**Computed mean nearest-neighbour distance and surface energy of films with (010) faces**

The table lists mean nearest-neighbour distance and surface energy for 12 films with (010) faces. All values were calculated with MACE-MPA-0 in MACE.

| crystal | crystal structure | film | mean nearest-neighbour distance (Å) | surface energy (J/m²) |
|---|---|---|---|---|
| AlB3P2N2(010) | Cm | 6.1 Å | 1.66 | 0.650 |
| ZrSiN2O(010) | Cc | 11.5 Å | 1.73 | 1.278 |
| PtIrO4(010) | Cmmm | 6.5 Å | 1.98 | 1.103 |
| Ta6CN5(010) | Amm2 | 4.6 Å | 1.99 | 2.538 |
| Ta2NbN3(010) | Ima2 | 8.9 Å | 2.02 | 2.216 |
| ZrHfTa2NbC5(010) | Imm2 | 9.0 Å | 2.20 | 1.911 |
| CoNiSiGe(010) | Pmc2_1 | 17.3 Å | 2.30 | 2.065 |
| MnFeCo2(010) | Imm2 | 4.0 Å | 2.39 | 2.040 |
| Al2Ru(010) | Fddd | 12.0 Å | 2.56 | 1.967 |
| CuAuSn2(010) | Pnnm | 10.9 Å | 2.69 | 0.520 |
| In3Sb2As(010) | Imm2 | 20.3 Å | 2.74 | 0.389 |
| NbW(010) | Cmme | 9.2 Å | 2.75 | 2.670 |

At 2.670 J/m², NbW(010) has the highest surface energy in the table. At the other end stands In3Sb2As(010), with 0.389 J/m². Sorting the table by the mean nearest-neighbour distance does not bring the surface energies into any clear order. Split the table by whether the crystals contain niobium. The 3 that do have a mean surface energy of 2.266 J/m². The others have a mean of 1.394 J/m².